Each row of the table corresponds to one of 8 crystals of space group C222 that contain sulfur and gives its formation energy, lattice parameter c and volume per atom. The values were calculated with MACE-MPA-0 using MACE.

```
crystal     formation energy (eV/atom)  c (Å)  volume per atom (Å³)
Zr3HfS8                        −1.4290  7.197                  23.9
ZrHf2TiS8                      −1.3575  7.059                  22.7
Zr2HfTiS8                      −1.3430  7.088                  23.0
Zr2HfGeS8                      −1.0381  7.072                  24.4
Zn5Te2SeS2                     −0.6246  5.830                  24.5
Cd6TeSeS4                      −0.5984  6.122                  28.5
Si2GeS6                        −0.3013  7.184                  28.8
Ge2BiSb3S8                     −0.1573  7.832                  24.0
```

The volume per atom ranges from 22.7 Å³ for ZrHf2TiS8 up to 28.8 Å³ for Si2GeS6. Across the table, crystals with a higher formation energy tend to have a larger volume per atom as well, although the trend is not strict.

An example that runs the other way is Ge2BiSb3S8, whose formation energy of −0.1573 eV/atom is higher than the −0.6246 eV/atom of Zn5Te2SeS2, while its volume per atom, 24.0 Å³, is smaller than the 24.5 Å³ found for Zn5Te2SeS2. The mean volume per atom is 23.5 Å³ among the 4 crystals that contain zirconium and 26.4 Å³ among the rest.